This table gives calculated density and volume per atom for 16 crystals of the Cu3Au type. The method is PBE, and the program is the unnamed code. The mean atomic mass in the table follows from the formula alone and needs no calculation.

```
crystal,density (g/cm³),volume per atom (Å³),mean atomic mass (u)
CsAg3,6.66,28.5,114.13
KTi3,3.56,21.3,45.67
Cd3Te,7.46,25.9,116.21
Ca3As,2.83,28.6,48.79
RbAl3,2.67,25.9,41.60
Y3Cr,4.78,27.7,79.68
KZn3,3.85,25.4,58.81
BaRu3,10.19,17.9,110.13
CsNi3,7.80,16.5,77.25
ZnS3,4.02,16.7,40.39
PtF3,9.71,10.8,63.02
MoP3,5.48,14.3,47.22
Re3Te,17.39,16.4,171.56
CaZr3,5.17,25.2,78.44
CsMg3,2.23,38.2,51.46
Pt3S,16.29,15.7,154.32
```

In general, the volume per atom is smaller where the density is higher, though not in every case. Compare CsAg3 with KTi3: a higher density for CsAg3 (6.66 g/cm³ against 3.56 g/cm³) comes with a larger volume per atom (28.5 Å³ against 21.3 Å³).

For CsAg3 the volume per atom is larger than for KTi3, but the mean atomic mass is larger still, 114.13 u against 45.67 u. Density being mean atomic mass over volume per atom, CsAg3 ends up the denser crystal. Averaged over the 3 crystals that contain caesium, the volume per atom is 27.7 Å³. For the remaining crystals it is 20.9 Å³. The volume per atom ranges from 10.8 Å³ for PtF3 to 38.2 Å³ for CsMg3.